# A table of formation energy, mean nearest-neighbour distance, density and minimum direct gap for crystals that contain aluminium

Each row of the table is one of 17 crystals that contain aluminium, and the columns give the formation energy, mean nearest-neighbour distance, density and minimum direct gap. These numbers were not measured but calculated, with LDA in SIESTA 5.4.2.

```
crystal	formation energy (eV/atom)	mean nearest-neighbour distance (Å)	density (g/cm³)	minimum direct gap (eV)
Sr2NbAlO6 (Fm-3m)	-3.53	2.065	5.66	3.0
Al2S3 (R-3c)	-1.31	2.360	2.95	2.6
AlGa2Ag3O6 (C2/m)	-1.86	1.960	7.16	1.2
AlIn5As2P4 (Cm)	-0.26	2.472	4.85	0.8
AlGe2SbS5 (P3m1)	-0.62	2.566	4.27	0.6
AlGe2SbSe5 (P3m1)	-0.42	2.694	5.62	0.5
InAlN2 (Pmc2_1)	-1.10	1.944	5.65	1.6
Al5As3P2 (Cm)	-0.53	2.393	3.25	1.7
AlSiS (R-3m)	-0.65	2.327	2.31	1.4
LiAlCo4Se8 (F-43m)	-0.42	2.357	6.00	0.2
InAlSb2 (R3m)	-0.12	2.685	5.14	0.5
YAl5N6 (P3m1)	-1.81	1.908	3.78	2.5
Sc3Al2InN6 (P3m1)	-1.68	1.992	4.16	1.9
Al3Ga2InAs6 (Pm)	-0.39	2.450	4.67	0.9
AlIn4P5 (R3m)	-0.27	2.477	4.42	1.0
ScAlN2 (P4/mmm)	-2.04	2.131	4.27	0.5
Al2InN3 (C2/m)	-1.08	2.067	6.01	2.6
```

- The crystal with the highest density is AlGa2Ag3O6 (7.16 g/cm³), and the one with the lowest density is AlSiS (2.31 g/cm³).
- Sorting the crystals by minimum direct gap does not bring any order into the density. In this table, the two properties are not clearly related.
- We can split the table into two groups. The 3 crystals that contain sulfur have an average density of 3.18 g/cm³, and the other crystals average 5.05 g/cm³.

Keep in mind that densities from LDA are usually slightly too high, because the volumes it gives are slightly smaller than measured.